## Crystals of three elements, computed elastic constant C33, volume per atom, transverse speed of sound and elastic constant C12

This table covers 7 crystals of three elements. The columns give elastic constant C33, volume per atom, transverse speed of sound and elastic constant C12, calculated with PET-OMAD-S in UPET 0.3.1.

```
crystal   structure  C33 (GPa)  volume per atom (Å³)  transverse speed of sound (km/s)  C12 (GPa)
BaFe2As2     I4/mmm      90.01                  18.9                              2.39      31.28
ZnSiSb2       I-42d      77.85                  27.1                              2.42      37.83
CaRu2Ge2     I4/mmm     151.68                  17.7                              2.65      61.49
Ga3As2N       I-4m2     121.31                  18.3                              2.86      41.80
NbGaC2       P6_3mc     248.23                  13.3                              3.14     143.25
KYO2           R-3m     140.77                  15.7                              3.50      54.31
GaAl3N4       I-42m     278.72                  10.7                              5.25     147.74
```

Crystals with a larger volume per atom mostly have a lower elastic constant C33. CaRu2Ge2 and KYO2 break the trend. The volume per atom is larger for CaRu2Ge2 (17.7 Å³) than for KYO2 (15.7 Å³). The elastic constant C33 is higher for CaRu2Ge2 (151.68 GPa) than for KYO2 (140.77 GPa). The mean volume per atom is 14.1 Å³ for the 3 crystals that contain gallium. It is 19.9 Å³ for the rest.